# Crystals that contain phosphorus: lattice thermal conductivity at 300 K and maximum zone-centre phonon frequency without LO shift

The table lists the lattice thermal conductivity at 300 K and maximum zone-centre phonon frequency without LO shift of 8 crystals that contain phosphorus. All values were calculated with r2SCAN in the unnamed plane-wave code.

| crystal | structure | lattice thermal conductivity at 300 K (W/(m K)) | max. phonon at Γ, no LO shift (cm⁻¹) |
|---|---|---|---|
| Al7As6P | R3m | 62.4 | 447.80 |
| Al5GaP6 | P3m1 | 55.2 | 486.83 |
| Ga4AsP3 | P3m1 | 49.8 | 381.74 |
| B2PN | Pmn2_1 | 48.2 | 989.95 |
| Al5InP6 | C222 | 33.2 | 448.57 |
| GaIn4As2P3 | Imm2 | 20.4 | 334.34 |
| In5SbAs3P | R3m | 12.7 | 307.33 |
| In3Sb2P | Imm2 | 12.3 | 303.32 |

The highest maximum zone-centre phonon frequency without LO shift belongs to B2PN, with 989.95 cm⁻¹. The lowest maximum zone-centre phonon frequency without LO shift belongs to In3Sb2P, with 303.32 cm⁻¹. There is a trend in the table. Crystals with a higher lattice thermal conductivity at 300 K tend to have a higher maximum zone-centre phonon frequency without LO shift. Al7As6P and B2PN go against this trend. The lattice thermal conductivity at 300 K of Al7As6P is higher (62.4 W/(m K) against 48.2 W/(m K)). But its maximum zone-centre phonon frequency without LO shift is lower (447.80 cm⁻¹ against 989.95 cm⁻¹). The same happens with Ga4AsP3 and Al5InP6. Ga4AsP3 has a higher lattice thermal conductivity at 300 K than Al5InP6, 49.8 W/(m K) compared with 33.2 W/(m K). Its maximum zone-centre phonon frequency without LO shift is lower, though: 381.74 cm⁻¹ compared with 448.57 cm⁻¹. The mean maximum zone-centre phonon frequency without LO shift is 348.39 cm⁻¹ for the 4 crystals that contain indium. It is 576.58 cm⁻¹ for the other crystals.